Films with (100) faces that contain tellurium compared by surface energy and mean nearest-neighbour distance

We calculated the surface energy and mean nearest-neighbour distance of 7 films with (100) faces that contain tellurium with MACE-MPA-0 in MACE 0.3.16, and the results are listed below.

| crystal | crystal structure | film | surface energy (J/m²) | mean nearest-neighbour distance (Å) |
|---|---|---|---|---|
| BiSbTe3(100) | Immm | 9.1 Å | 0.16 | 2.988 |
| Cd5Te4Se(100) | I-4m2 | 9.1 Å | 0.17 | 2.772 |
| CuBiTeO(100) | P4/nmm | 6.1 Å | 0.31 | 2.399 |
| Pt3Te2Se4(100) | C2/m | 10.1 Å | 0.60 | 2.531 |
| LaSbTe(100) | P4/nmm | 11.1 Å | 0.76 | 3.132 |
| ZrSnTe(100) | P4/nmm | 10.3 Å | 0.78 | 2.958 |
| LaBiTeO2(100) | I4mm | 6.1 Å | 0.79 | 2.468 |

For these crystals, the surface energy and the mean nearest-neighbour distance appear to vary independently of each other.